Crystals of space group P-3m1: density and net spin moment per atom

We calculated density and net spin moment per atom for 9 crystals of space group P-3m1 with PBE, running VASP. The values follow. Mean atomic mass needs no calculation and is derived from the formula.

```
crystal     mean atomic mass (u)  density (g/cm³)  net moment per atom (μB)
Hg3Ru9B2C                 103.00           12.104                      0.32
Ba3ZrRu2O9                 56.62            6.805                      0.27
GdMn2Sb2                  102.13            6.798                      3.03
MnCrTe2                    90.53            6.650                      1.90
Al3Co                      34.97            4.044                      0.12
TiMoN2                     42.96            7.204                      0.09
Cr2CN                      32.50            5.539                      0.25
Ti4Cr2CN                   40.18            5.196                      0.53
EuZn2As2                   86.51            6.516                      1.40
```

At the ends of the net spin moment per atom range stand TiMoN2, with 0.09 μB, and GdMn2Sb2, with 3.03 μB. Where the net spin moment per atom is larger, the mean atomic mass is mostly higher too. An exception is MnCrTe2. Its net spin moment per atom, 1.90 μB, is larger than that of Hg3Ru9B2C, 0.32 μB, but its mean atomic mass, 90.53 u, is lower than the 103.00 u of Hg3Ru9B2C. Cr2CN and TiMoN2 are also an exception: Cr2CN has the larger net spin moment per atom (0.25 μB against 0.09 μB), yet its mean atomic mass is lower (32.50 u against 42.96 u). Split by whether they contain nitrogen, the crystals give mean net spin moments per atom of 0.29 μB for the 3 that do and 1.17 μB for the others.